**Calculated maximum atomic spin moment, maximum gap near the Fermi level and change in volume per atom of point defects in crystals that contain oxygen**

In this table you will find 16 point defects in crystals that contain oxygen. I computed their maximum atomic spin moment, maximum gap near the Fermi level and change in volume per atom with r2SCAN+D3(BJ), running the unnamed code.

```
crystal	crystal structure	defect	max. spin moment of an atom (μB)	max. gap near the Fermi level (eV)	change in volume (%)
Sr2LaRuO6	R-3	Ca-doped, cell of 40 atoms	1.498	0.9	-2.3
GeO2	rutile	V-doped, cell of 24 atoms	0.870	1.2	0.7
MgGeO3	R-3	Cu-doped, cell of 40 atoms	0.685	2.8	0.1
HfSiO4	I4_1/amd	Rh-doped, cell of 48 atoms	0.552	2.6	-0.2
LuYO2F2	R3m	Se-doped, cell of 24 atoms	0.522	4.8	19.3
SnO2	rutile	6.25% Na	0.483	1.6	1.6
Cd2SnO4	Pbam	Ag-doped, cell of 28 atoms	0.424	0.5	0.1
V2O5	Pmmn	Ru-doped, cell of 28 atoms	0.408	0.8	0.2
Li2O	antifluorite	As-doped, cell of 48 atoms	0.347	3.5	7.3
HfO2	Pca2_1	12.5% Y	0.238	4.8	2.7
Ba2ZrO4	I4/mmm	Cs-doped, cell of 35 atoms	0.209	3.6	1.0
SrO2	Cmcm	K-doped, cell of 36 atoms	0.182	2.9	1.4
LaGaSe2O	Pca2_1	Ge-doped, cell of 40 atoms	0.172	0.9	0.3
CaZnC2O6	R-3	Al-doped, cell of 40 atoms	0.163	4.3	0.9
SiO2	C2/c	Br-doped, cell of 36 atoms	0.139	3.1	10.5
BaO	NiAs type	Rb-doped, cell of 36 atoms	0.067	3.0	0.3
```

Broadly, I see maximum gap near the Fermi level and change in volume per atom rising and falling together here, in the sense that a larger maximum gap near the Fermi level tends to come with a larger change in volume per atom. Compare Rb-doped BaO and SnO2 with 6.25% Na. The maximum gap near the Fermi level is 3.0 eV for Rb-doped BaO and 1.6 eV for SnO2 with 6.25% Na, the change in volume per atom 0.3 % and 1.6 %. Here the crystal with the larger maximum gap near the Fermi level has the smaller change in volume per atom, contrary to the trend. Another exception I want to point out is Rh-doped HfSiO4 against Ge-doped LaGaSe2O: Rh-doped HfSiO4 has the larger maximum gap near the Fermi level (2.6 eV versus 0.9 eV), but its change in volume per atom of -0.2 % is smaller than the 0.3 % of Ge-doped LaGaSe2O.